**Debye temperature, Young's modulus, mean nearest-neighbour distance and bulk modulus of crystals of space group Pm**

Using PET-OMAD-S as implemented in UPET, the Debye temperature, Young's modulus, mean nearest-neighbour distance and bulk modulus of 17 crystals of space group Pm were calculated. The results are shown below.

```json
[
  {"crystal": "Hf4Ti2C3N3", "elastic Debye temperature (K)": 578.44, "Young's modulus (GPa)": 413, "mean nearest-neighbour distance (Å)": 2.195, "bulk modulus (GPa)": 240.5},
  {"crystal": "Sc4Al3GaN8", "elastic Debye temperature (K)": 875.65, "Young's modulus (GPa)": 367, "mean nearest-neighbour distance (Å)": 2.078, "bulk modulus (GPa)": 214.1},
  {"crystal": "WSiC2", "elastic Debye temperature (K)": 471.73, "Young's modulus (GPa)": 230, "mean nearest-neighbour distance (Å)": 1.915, "bulk modulus (GPa)": 226.9},
  {"crystal": "ZrTi2NbSi8", "elastic Debye temperature (K)": 596.47, "Young's modulus (GPa)": 228, "mean nearest-neighbour distance (Å)": 2.506, "bulk modulus (GPa)": 136.1},
  {"crystal": "HfTi2VSi8", "elastic Debye temperature (K)": 565.92, "Young's modulus (GPa)": 227, "mean nearest-neighbour distance (Å)": 2.490, "bulk modulus (GPa)": 137.1},
  {"crystal": "AlIn7N8", "elastic Debye temperature (K)": 391.88, "Young's modulus (GPa)": 146, "mean nearest-neighbour distance (Å)": 2.087, "bulk modulus (GPa)": 138.2},
  {"crystal": "HfSi4GeN8", "elastic Debye temperature (K)": 482.37, "Young's modulus (GPa)": 141, "mean nearest-neighbour distance (Å)": 1.764, "bulk modulus (GPa)": 197.5},
  {"crystal": "Sc4Ga3PN8", "elastic Debye temperature (K)": 482.52, "Young's modulus (GPa)": 134, "mean nearest-neighbour distance (Å)": 1.922, "bulk modulus (GPa)": 148.1},
  {"crystal": "SiSnPbC", "elastic Debye temperature (K)": 254.57, "Young's modulus (GPa)": 83, "mean nearest-neighbour distance (Å)": 2.352, "bulk modulus (GPa)": 70.6},
  {"crystal": "Hf2GeN4", "elastic Debye temperature (K)": 264.72, "Young's modulus (GPa)": 81, "mean nearest-neighbour distance (Å)": 1.942, "bulk modulus (GPa)": 132.7},
  {"crystal": "GaIn3SbAs2P", "elastic Debye temperature (K)": 237.65, "Young's modulus (GPa)": 65, "mean nearest-neighbour distance (Å)": 2.533, "bulk modulus (GPa)": 53.9},
  {"crystal": "Cu4Bi3SbS8", "elastic Debye temperature (K)": 237.08, "Young's modulus (GPa)": 63, "mean nearest-neighbour distance (Å)": 2.342, "bulk modulus (GPa)": 58.2},
  {"crystal": "Ba3SrBr2N2", "elastic Debye temperature (K)": 217.60, "Young's modulus (GPa)": 52, "mean nearest-neighbour distance (Å)": 2.852, "bulk modulus (GPa)": 39.8},
  {"crystal": "La3Lu4ScS12", "elastic Debye temperature (K)": 207.25, "Young's modulus (GPa)": 47, "mean nearest-neighbour distance (Å)": 2.643, "bulk modulus (GPa)": 57.8},
  {"crystal": "Li4Cd2GeSnS8", "elastic Debye temperature (K)": 258.78, "Young's modulus (GPa)": 42, "mean nearest-neighbour distance (Å)": 2.354, "bulk modulus (GPa)": 39.5},
  {"crystal": "ZnCd4HgTe6", "elastic Debye temperature (K)": 158.73, "Young's modulus (GPa)": 39, "mean nearest-neighbour distance (Å)": 2.753, "bulk modulus (GPa)": 41.0},
  {"crystal": "Cd10Te8SeS", "elastic Debye temperature (K)": 165.26, "Young's modulus (GPa)": 39, "mean nearest-neighbour distance (Å)": 2.733, "bulk modulus (GPa)": 42.1}
]
```

Averaged over the 3 crystals that contain titanium, the Young's modulus is 289 GPa, compared with 109 GPa for the rest. Where the bulk modulus is higher, the Young's modulus is mostly higher as well. Not every pair follows the pattern. For HfSi4GeN8 and ZrTi2NbSi8, the bulk moduli are 197.5 GPa and 136.1 GPa, so HfSi4GeN8 has the higher bulk modulus, yet the Young's moduli are 141 GPa and 228 GPa, and the Young's modulus of HfSi4GeN8 is the lower one.